This table covers 14 elemental crystals. Their density and volume per atom were calculated in VASP 6.6.1 at the optB88-vdW level.

```
crystal       density (g/cm³)  volume per atom (Å³)
Sn (diamond)             5.40                  36.5
Te (R-3m)                6.39                  33.2
Sn (bcc)                 7.05                  27.9
Ge (diamond)             5.08                  23.8
Mg (I4/mmm)              1.77                  22.8
Ag (fcc)                10.20                  17.6
Al (fcc)                 2.69                  16.7
W (fcc)                 18.54                  16.5
W (bcc)                 18.90                  16.1
Pt (fcc)                20.54                  15.8
Os (hcp)                21.92                  14.4
Ni (fcc)                 9.02                  10.8
C (Pm-3m)                3.13                   6.4
C (P6_3/mmc)             3.49                   5.7
```

For these crystals, knowing the density says little about the volume per atom. Dividing the mean atomic mass by the volume per atom gives the density. For mass in u and volume in Å³, a factor of 1.6605 converts the result to g/cm³. The highest density in the table belongs to Os (21.92 g/cm³), the lowest to Mg (1.77 g/cm³).